Table of formation energy and volume per atom, crystals that contain copper

Calculations with PBEsol in Quantum ESPRESSO were carried out for 7 crystals that contain copper. The table gives the resulting formation energy and volume per atom. The mean atomic mass listed in the table is not a calculated result. It follows directly from the chemical formula.

| crystal | mean atomic mass (u) | formation energy (eV/atom) | volume per atom (Å³) |
|---|---|---|---|
| AlCuO2 (P4mm) | 30.63 | -1.3326 | 10.4 |
| MgCuN (half-Heusler) | 33.95 | -0.0613 | 11.0 |
| LiCu7O4 (C2/m) | 42.98 | -0.5681 | 12.4 |
| GaInCu2S4 (I-4) | 54.98 | -0.5669 | 19.4 |
| CuAsS (Pnma) | 56.84 | -0.1847 | 18.9 |
| Al6CuPt3Rh2 (Cmmm) | 84.71 | -0.8827 | 13.7 |
| ZrTaCu2 (P4mm) | 99.82 | 0.0465 | 15.6 |

A larger volume per atom generally goes together with a higher mean atomic mass in this table. Comparing GaInCu2S4 with Al6CuPt3Rh2 gives a counterexample. The volume per atom is larger for GaInCu2S4 (19.4 Å³ against 13.7 Å³), while the mean atomic mass is lower (54.98 u against 84.71 u). The largest volume per atom in the table belongs to GaInCu2S4, at 19.4 Å³. The smallest belongs to AlCuO2, at 10.4 Å³.